Density, volume per atom, maximum zone-centre phonon frequency without LO shift and minimum optical phonon frequency of crystals of two elements: calculated values

Listed below are the density, volume per atom, maximum zone-centre phonon frequency without LO shift and minimum optical phonon frequency of 18 crystals of two elements. All values were calculated at the PET-OMat-S level, with UPET 0.3.1 used throughout.

```
crystal    structure  density (g/cm³)  volume per atom (Å³)  max. phonon at Γ, no LO shift (cm⁻¹)  min. optical phonon at Γ (cm⁻¹)
LiBr        wurtzite              2.8                  25.6                                326.57                            46.66
Si3Ge            R3m              3.1                  21.1                                485.06                            95.04
TaGe        P6_3/mmc              9.5                  22.2                                284.85                            43.62
CoW2        fluorite             14.8                  15.9                                176.89                           134.05
Ta3Ni4           R-3             13.2                  14.0                                241.97                           -41.89
CoNi2           C2/m              9.1                  10.8                                287.58                           116.08
VFe2       CdI2 type              7.8                  11.5                                272.28                            69.81
PbSe       NiAs type              7.8                  30.5                                144.45                           -39.52
Nb7Ru         I4/mmm              8.8                  17.7                                237.27                           120.45
Hg2Bi    cubic Laves             12.4                  27.2                                129.00                           -42.57
V2S5            Cmmm              2.8                  22.0                                381.22                          -144.85
CrFe2           Fmmm              8.0                  11.4                                280.10                           142.70
Hf2Ta3          C2/m             15.1                  19.8                                129.35                            36.15
InAu3          Fm-3m             15.5                  18.9                                115.92                            73.47
AlCu3         P4/mmm              7.3                  12.4                                279.58                           148.35
Si9Sn           Imm2              2.8                  21.7                                493.49                            76.10
HgTe          P3_221              8.1                  33.8                                169.52                            18.90
TaGe2         P6_222             11.0                  16.5                                237.67                            83.57
```

The volume per atom ranges from 10.8 Å³ for CoNi2 to 33.8 Å³ for HgTe. Crystals with a higher minimum optical phonon frequency tend to have a smaller volume per atom.

Not every pair fits. For Si9Sn the minimum optical phonon frequency is 76.10 cm⁻¹ and the volume per atom is 21.7 Å³. For Ta3Ni4 they are -41.89 cm⁻¹ and 14.0 Å³. The volume per atom of Si9Sn is larger, although its minimum optical phonon frequency is higher. A pair with closely matching minimum optical phonon frequencies is formed by Ta3Ni4 (-41.89 cm⁻¹) and Hg2Bi (-42.57 cm⁻¹). Their volumes per atom are nevertheless clearly apart, at 14.0 Å³ and 27.2 Å³. Imaginary phonon frequencies are represented in the table by negative numbers. When at least one is found, the structure cannot be regarded as stable in this form.